# Distance to the site's neighbours and density of states near the Fermi level for a set of point defects in crystals that contain selenium

The values in the table come from LDA calculations in the unnamed code and give the distance to the site's neighbours and density of states near the Fermi level of 9 point defects in crystals that contain selenium.

| crystal | crystal structure | defect | mean distance to neighbours (Å) | DOS within 0.4 eV of the Fermi level (states/eV per atom) |
|---|---|---|---|---|
| ZrHfAs3Se | Cmm2 | P-doped, +3% biaxial strain in the (110) plane, cell of 24 atoms | 2.8015 | 0.232 |
| CsAg4Se3 | P4/mmm | Br-doped, cell of 32 atoms | 2.9461 | 0.309 |
| Ta3CrSe8 | – | Cl-doped, sheet, cell of 36 atoms | 2.6212 | 0.338 |
| Ti2Se3S | P3m1 | As-doped, cell of 24 atoms | 2.5259 | 0.352 |
| Cu2SeO | C2 | S-doped, cell of 32 atoms | 2.2225 | 0.388 |
| Cr2CuSe4 | spinel | Co-doped, cell of 28 atoms | 2.3653 | 0.395 |
| Mg4P2Se | P4/mmm | Te-doped, cell of 28 atoms | 2.7410 | 0.412 |
| Fe3Ni3Se8 | C2/m | Co-doped, cell of 28 atoms | 2.4009 | 0.840 |
| MnFe5Se6 | P-3m1 | 20% In | 3.2502 | 0.921 |

The density of states near the Fermi level is highest for MnFe5Se6 with 20% In, at 0.921 states/eV per atom, and lowest for P-doped ZrHfAs3Se, at 0.232 states/eV per atom. We find no clear connection between the density of states near the Fermi level and the distance to the site's neighbours of these crystals.